The table below gives the calculated effective electron mass and mean nearest-neighbour distance of 20 crystals of three elements, obtained with r2SCAN in VASP 6.6.1. The mean atomic mass follows from the formula alone and needs no calculation.

```
crystal,structure,electron mass (mₑ),mean atomic mass (u),mean nearest-neighbour distance (Å)
GaCuTe2,I-42d,0.07,97.12,2.590
Cd5SeS4,Cm,0.14,76.93,2.557
Zn7Se3S4,R3m,0.17,58.77,2.361
LiAsSe2,R3m,0.19,59.95,2.723
In2SeS2,Imm2,0.19,74.55,2.516
Ge2SnN4,Pm,0.20,45.71,1.873
Mg3SeS2,Cm,0.26,36.00,2.466
HfSn3O8,C222,0.34,55.22,2.052
RbLiS,P4/nmm,0.35,41.49,2.801
Mg5CdO6,Cm,0.36,27.49,1.980
SiGeO4,P-42_1m,0.37,27.45,1.792
Ba3SeS2,P-3m1,0.44,92.51,3.236
BaClF,P4/nmm,0.55,63.93,2.839
LiZnF3,Pnma,0.55,25.86,1.940
HfGeO4,P312,0.69,52.52,1.780
NaSbF6,Fm-3m,0.89,32.34,1.936
Y2Te2Se,P-6m2,0.91,102.40,2.946
AlBO3,R-3c,1.00,17.16,1.488
MnCO3,R-3c,1.36,22.99,1.470
KFeSe2,C2/c,3.13,63.22,2.621
```

At the top end, Ba3SeS2 reaches a mean nearest-neighbour distance of 3.236 Å, and at the bottom end MnCO3 has 1.470 Å. In most cases a crystal with a higher mean atomic mass also has a larger mean nearest-neighbour distance.

Compare In2SeS2 and RbLiS: 74.55 u against 41.49 u for the mean atomic mass, but 2.516 Å against 2.801 Å for the mean nearest-neighbour distance, so the mean nearest-neighbour distance of In2SeS2 is smaller despite its higher mean atomic mass. Likewise, HfGeO4 has a higher mean atomic mass than Mg5CdO6 (52.52 u and 27.49 u respectively), although the mean nearest-neighbour distance of HfGeO4, 1.780 Å, is smaller than that of Mg5CdO6, 1.980 Å.